All of the numbers in the following table come from calculations with LDA, run in VASP. They give the minimum direct gap, ionisation energy and electron affinity of 9 films with (100) faces. Before these calculations, the crystal structures had already been relaxed with a different method, PBEsol.

| crystal | crystal structure | film | minimum direct gap (eV) | ionisation energy (eV) | electron affinity (eV) |
|---|---|---|---|---|---|
| Zn3SeS2(100) | Imm2 | 7.7 Å | 2.18 | 6.1 | 3.938 |
| AlIn2P3(100) | I-4m2 | 4.1 Å | 1.83 | 5.7 | 3.974 |
| Si2GeC(100) | Pmn2_1 | 9.7 Å | 0.49 | 5.1 | 4.757 |
| Ga3AsP2(100) | I-4m2 | 7.8 Å | 1.41 | 5.3 | 4.392 |
| AlGaO3(100) | C2/m | 17.5 Å | 3.10 | 7.1 | 4.044 |
| ZnCd2SeS2(100) | I-4m2 | 6.1 Å | 1.44 | 5.8 | 4.373 |
| AlPS4(100) | I-4 | 5.5 Å | 2.74 | 6.3 | 3.562 |
| BaCdAsF(100) | P4/nmm | 10.9 Å | 0.86 | 3.8 | 3.021 |
| Al2AsP(100) | Pmn2_1 | 9.9 Å | 0.81 | 5.7 | 4.884 |

Of all the crystals listed, AlGaO3(100) has the largest minimum direct gap (3.10 eV) and Si2GeC(100) the smallest (0.49 eV). The minimum direct gap and the ionisation energy generally go up together here: where the minimum direct gap is larger, the ionisation energy is usually higher too. Not every pair follows the trend, however. Ga3AsP2(100) has a larger minimum direct gap than Al2AsP(100), with 1.41 eV compared with 0.81 eV, but its ionisation energy of 5.3 eV is lower than the 5.7 eV of Al2AsP(100). Among the crystals listed, 3 contain arsenic. Their minimum direct gap averages 1.03 eV, compared with 1.96 eV for the others.